Exercise: comparing maximum zone-centre phonon frequency without LO shift, mean nearest-neighbour distance, elastic constant C13 and elastic constant C12 across crystals that contain scandium

We start from a table of 7 crystals that contain scandium. For each one it gives the maximum zone-centre phonon frequency without LO shift, mean nearest-neighbour distance, elastic constant C13 and elastic constant C12, as calculated with MACE-MPA-0 in MACE 0.3.16.

```
crystal	max. phonon at Γ, no LO shift (cm⁻¹)	mean nearest-neighbour distance (Å)	C13 (GPa)	C12 (GPa)
ScTiO3 (R-3c)	561	2.025	118.84	600.0
Sc2FeBiO6 (R3)	595	2.084	104.51	135.3
ScGa3O6 (R3)	637	1.961	108.83	155.6
ScAgS2 (R-3m)	287	2.655	50.32	51.8
ScTa2AlO8 (I-4)	790	1.895	96.04	221.8
Sc2TiBiO6 (R3)	563	2.053	91.30	124.3
Sc2Zn4FeGe2 (I4/mmm)	248	2.592	71.16	63.4
```

In this set, no crystal has an elastic constant C12 above that of ScTiO3 (600.0 GPa), and none has one below that of ScAgS2 (51.8 GPa). On the whole, a higher elastic constant C12 goes with a higher elastic constant C13 in this table. A case that runs against it is ScTa2AlO8, whose elastic constant C12 of 221.8 GPa exceeds the 135.3 GPa of Sc2FeBiO6, while its elastic constant C13 of 96.04 GPa is lower than the value for Sc2FeBiO6, 104.51 GPa.